I calculated the formation energy and mean nearest-neighbour distance of 7 crystals that contain titanium with r2SCAN+rVV10+SOC in the unnamed code. The results are in the table. For completeness: the mean atomic mass is derived from the formula alone.

```
crystal           formation energy (eV/atom)  mean nearest-neighbour distance (Å)  mean atomic mass (u)
Hf5TiTe6 (P-62m)                       -0.78                               2.8525                   142
HfTiTe2 (P-62m)                        -0.75                               2.8314                   120
HfTi2Te3 (P-62c)                       -0.75                               2.8102                   110
Ti6BC3 (Amm2)                          -0.63                               2.1549                    33
Ti4CN3 (I4/mmm)                        -1.82                               2.1037                    31
Ti3C2N (I4/mmm)                        -1.41                               2.1340                    30
CaTiF6 (Fm-3m)                         -3.93                               1.9142                    25
```

- There is a tendency for the mean atomic mass to be higher in crystals whose mean nearest-neighbour distance is larger.
- An exception is Ti3C2N: its mean nearest-neighbour distance is larger than that of Ti4CN3 (2.1340 Å against 2.1037 Å), yet its mean atomic mass is lower (30 u against 31 u).
- The mean nearest-neighbour distance ranges from 1.9142 Å for CaTiF6 to 2.8525 Å for Hf5TiTe6.